Values of density, density of states near the Fermi level and mean nearest-neighbour distance in crystals of space group Cm

The table below lists the density, density of states near the Fermi level and mean nearest-neighbour distance of 10 crystals of space group Cm, all calculated with PBE in Quantum ESPRESSO.

| crystal | density (g/cm³) | DOS within 0.2 eV of the Fermi level (states/eV per atom) | mean nearest-neighbour distance (Å) |
|---|---|---|---|
| BaLaBi2Sb2 | 7.2 | 0.6 | 3.198 |
| YNb | 6.1 | 1.3 | 2.903 |
| NbW2Mo2 | 13.3 | 0.5 | 2.736 |
| TiTaSiGe | 8.5 | 0.5 | 2.594 |
| TaNb2P2C | 8.3 | 0.6 | 2.352 |
| HfWN | 15.3 | 0.3 | 2.131 |
| Cr2WMoN4 | 9.9 | 0.6 | 2.073 |
| Sc3NiBC3 | 4.3 | 0.4 | 1.885 |
| MnFeAs2O6 | 4.4 | 0.3 | 1.872 |
| Si3GeC6 | 3.8 | 0.2 | 1.720 |

At the top end of the density of states near the Fermi level values sits YNb with 1.3 states/eV per atom. At the bottom end is Si3GeC6 with 0.2 states/eV per atom. As a rule, though not a strict one, the mean nearest-neighbour distance increases along with the density of states near the Fermi level. Cr2WMoN4 and NbW2Mo2 run against this pattern. Cr2WMoN4 has the higher density of states near the Fermi level (0.6 states/eV per atom vs. 0.5 states/eV per atom), and still its mean nearest-neighbour distance, 2.073 Å, is smaller than the 2.736 Å found for NbW2Mo2.